### Density of states near the Fermi level, Fermi velocity, density and mean nearest-neighbour distance of elemental crystals

We ran vdW-DF-cx calculations in SIESTA for 8 elemental crystals. The table gives the resulting density of states near the Fermi level, Fermi velocity, density and mean nearest-neighbour distance for each of them.

| crystal | structure | DOS within 0.2 eV of the Fermi level (states/eV per atom) | mean Fermi velocity (×10⁵ m/s) | density (g/cm³) | mean nearest-neighbour distance (Å) |
|---|---|---|---|---|---|
| In | I4_1/amd | 0.546 | 12.87 | 6.926 | 3.0683 |
| Ta | fcc | 1.193 | 5.77 | 16.358 | 2.9616 |
| Ta | bcc | 1.308 | 6.15 | 16.877 | 2.8491 |
| Ge | I4_1/amd | 0.401 | 13.41 | 6.234 | 2.6980 |
| Zn | hcp | 0.158 | 14.72 | 8.017 | 2.6363 |
| S | Cmmm | 0.445 | 14.78 | 3.146 | 2.5666 |
| Cu | R-3m | 0.290 | 10.57 | 9.239 | 2.5224 |
| Cu | bcc | 0.301 | 11.12 | 9.195 | 2.4611 |

Crystals with a higher density of states near the Fermi level mostly have a larger mean nearest-neighbour distance as well. An exception: Ta (bcc) has a density of states near the Fermi level of 1.308 states/eV per atom and In one of 0.546 states/eV per atom, so the density of states near the Fermi level of Ta (bcc) is higher. Even so, the mean nearest-neighbour distance of Ta (bcc) (2.8491 Å) is smaller than that of In (3.0683 Å). Likewise, Cu (bcc) does not follow the tendency when set beside Zn. Its density of states near the Fermi level (0.301 states/eV per atom) is higher than that of Zn (0.158 states/eV per atom), while its mean nearest-neighbour distance (2.4611 Å) is smaller than that of Zn (2.6363 Å). The mean nearest-neighbour distance is largest for In (3.0683 Å) and smallest for Cu (bcc) (2.4611 Å).